This table collects calculated maximum gap near the Fermi level, defect formation energy and maximum shift of a host atom for 16 point defects in crystals that contain nitrogen, obtained with r2SCAN in the unnamed code.

| crystal | crystal structure | defect | max. gap near the Fermi level (eV) | defect formation energy (eV) | max. shift of a host atom (Å) |
|---|---|---|---|---|---|
| SiGe3Sn2N8 | R3m | Sn vacancy (4-fold site), cell of 27 atoms | 0.50 | 7.72 | 0.11 |
| AlN | wurtzite | Li interstitial, cell of 49 atoms | 4.83 | 4.38 | 0.14 |
| Al2GaInN4 | P-42m | Ga-on-In antisite, cell of 32 atoms | 2.44 | -1.45 | 0.15 |
| Ga4PN3 | P-43m | P vacancy, cell of 63 atoms | 0.39 | 1.91 | 0.19 |
| Si2GeN4 | P1 | Ge interstitial, cell of 29 atoms | 2.16 | 5.09 | 0.28 |
| ScGaN2 | R-3m | N-on-Ga antisite, cell of 28 atoms | 1.41 | 5.62 | 0.31 |
| Sc2InN3 | P-3m1 | Li interstitial, cell of 49 atoms | 1.10 | 2.61 | 0.31 |
| Ga3AsN2 | Cmc2_1 | F interstitial, cell of 37 atoms | 0.58 | -0.98 | 0.33 |
| YSc4InN6 | C2 | F interstitial, cell of 37 atoms | 1.41 | 0.70 | 0.36 |
| ZnN6 | C2 | Ag interstitial, cell of 29 atoms | 1.59 | 2.83 | 0.52 |
| AlGaB4N6 | Cm | N vacancy (site 4 of 6), cell of 35 atoms | 1.54 | 4.84 | 0.57 |
| CaCN2 | R-3m | C vacancy, cell of 51 atoms | 2.03 | 3.47 | 0.59 |
| Y2CN2O2 | P6_3/mmc | O interstitial, cell of 43 atoms | 3.45 | 0.75 | 0.96 |
| Ga3InN4 | P6_3mc | Ga interstitial, cell of 49 atoms | 1.34 | 6.94 | 1.20 |
| Zr3N4 | Fd-3m | Cu interstitial, cell of 29 atoms | 0.83 | 2.73 | 1.28 |
| Y3Al2GaIn2N8 | Cm | Ga interstitial, cell of 33 atoms | 0.76 | 5.24 | 1.44 |

The table shows no clear relation between the maximum gap near the Fermi level and the defect formation energy. The values of maximum gap near the Fermi level span from 4.83 eV for the Li interstitial in AlN down to 0.39 eV for the P vacancy in Ga4PN3. Defect energies are computed for neutral defects. The atoms involved are exchanged with the pure elements.